### A table of distance to the site's neighbours and change in volume per atom for point defects in crystals that contain cobalt

Each row of the table is one of 14 point defects in crystals that contain cobalt. The distance to the site's neighbours and change in volume per atom are given for each. The calculations used PET-OMat-S and were run in UPET.

```
crystal      crystal structure                                            defect  mean distance to neighbours (Å)  change in volume (%)
ZrHfCo4Si4              P4/mmm                                          12.5% Ge                             2.32                 1.082
FeCo                 CsCl type                                          12.5% Pd                             2.55                 3.144
TaCo2              cubic Laves                                          12.5% Mo                             2.79                -0.665
AlCo2Rh                   Pmmm                                            25% Ag                             2.66                 1.878
Fe3CoB4                     Pm                                           6.25% P                             1.99                 2.375
CoP3                      Im-3                        Ni-doped, cell of 32 atoms                             2.27                 0.367
Co3W                  P6_3/mmc                        Ni-doped, cell of 24 atoms                             2.54                 0.192
Co                         fcc                                           3.7% Hf                             2.59                 3.080
TaAlCo2                 P4/mmm                                          12.5% Cu                             2.70                 0.953
FeCo2Sn3                  Pmma                                          16.7% Ge                             2.54                -3.325
Fe5CoNi2Pt2               Pmm2                                            20% Cu                             2.60                 0.040
Fe5Co                    P-3m1  20% Cu, −0.8% biaxial strain in the (0001) plane                             2.51                 0.715
NaCoF4                    Cmmm                                             25% O                             1.62                -2.556
Co2Cu                     P2/m                                          12.5% Pd                             2.56                 1.520
```

In this table, knowing the distance to the site's neighbours of a crystal tells you little about its change in volume per atom. The two are not clearly linked. Compare FeCo with 12.5% Pd and FeCo2Sn3 with 16.7% Ge. Their distance to the site's neighbours is nearly the same: 2.55 Å and 2.54 Å. Their change in volume per atom is clearly not: 3.144 % and -3.325 %. For FeCo with 12.5% Pd the change in volume per atom is 3.144 %. No crystal in the table goes above that. For FeCo2Sn3 with 16.7% Ge it is -3.325 %, and none goes below.